This section reports the formation energy, shear modulus and minimum optical phonon frequency of 10 crystals that contain indium. The values were computed at the PBE level using VASP.

| crystal | structure | formation energy (eV/atom) | shear modulus (GPa) | min. optical phonon at Γ (cm⁻¹) |
|---|---|---|---|---|
| AlInO3 | R32 | -2.1986 | 84 | 143 |
| Sc2InN3 | Immm | -1.1311 | 118 | 130 |
| Ti2InNi2P | R3m | -0.5322 | 65 | 122 |
| In2O3 | R-3c | -1.5576 | 60 | 117 |
| InBAsN | P3m1 | -0.0259 | 62 | 92 |
| ZnIn4CdO8 | F-43m | -1.4768 | 49 | 77 |
| InBSbP | R3m | 0.1186 | 44 | 65 |
| AlGaInAs3 | Imm2 | -0.3398 | 34 | 57 |
| GaInBi2O6 | P-6m2 | -1.3869 | 42 | 44 |
| ScInO3 | cubic perovskite | -1.7846 | 38 | -298 |

Where the minimum optical phonon frequency is higher, the shear modulus is mostly higher too. The tendency does not hold for AlInO3 and Sc2InN3. Of the two, AlInO3 has the higher minimum optical phonon frequency, at 143 cm⁻¹ compared with 130 cm⁻¹. Its shear modulus, however, is lower: 84 GPa compared with 118 GPa.

Imaginary phonon frequencies appear in the table with a minus sign. A structure with such a mode is not stable in its present form.